Here we look at 18 crystals of space group P4/mmm. For each one, the basal-plane product of resistivity and mean free path, volume per atom, basal-plane phonon-limited resistivity at 300 K and electron–phonon coupling constant were computed with PBEsol, using the unnamed plane-wave code, and the results are collected in the table.

```
crystal,basal-plane product of resistivity and mean free path (×10⁻¹⁶ Ω m²),volume per atom (Å³),basal-plane phonon-limited resistivity at 300 K (μΩ cm),electron–phonon coupling λ
VWGe4,13.892,14.580,15.8,0.2
NbMoGe4,16.331,15.375,17.0,0.2
Ta2WMo3,8.045,16.059,4.1,0.2
NbWMo2,7.360,15.871,3.9,0.2
TiAl3Ni2,9.994,13.053,13.8,0.3
Ta2NbMo3,6.612,16.300,4.2,0.3
AlCuRh2,8.292,12.801,15.3,0.3
In4NiPd,8.997,20.310,5.6,0.3
HfTiSi2,37.097,17.399,56.9,0.3
TiMoGe4,13.065,15.188,17.9,0.3
RhW,7.280,14.445,6.7,0.3
ScZrN2,10.433,11.445,10.0,0.4
Al2Ir,10.287,16.845,8.0,0.5
IrRu,3.869,13.677,6.0,0.5
Pt3Ir,4.184,14.799,10.6,0.5
Ta2CuW,9.247,15.653,29.8,0.6
TiTa2Mo3,5.343,16.007,11.3,0.6
ZrTaSi2,12.964,17.664,46.5,0.7
```

A crystal with a higher basal-plane phonon-limited resistivity at 300 K will, more often than not, also have a larger basal-plane product of resistivity and mean free path. The trend breaks for TiTa2Mo3 and In4NiPd: TiTa2Mo3 has a higher basal-plane phonon-limited resistivity at 300 K (11.3 μΩ cm, against 5.6 μΩ cm for In4NiPd), but the basal-plane product of resistivity and mean free path of TiTa2Mo3 is smaller, at 5.343 ×10⁻¹⁶ Ω m² against 8.997 ×10⁻¹⁶ Ω m². The same kind of deviation appears for Pt3Ir and Ta2WMo3. Although Pt3Ir has the higher basal-plane phonon-limited resistivity at 300 K of the two (10.6 μΩ cm versus 4.1 μΩ cm), its basal-plane product of resistivity and mean free path is smaller: 4.184 ×10⁻¹⁶ Ω m² for Pt3Ir and 8.045 ×10⁻¹⁶ Ω m² for Ta2WMo3.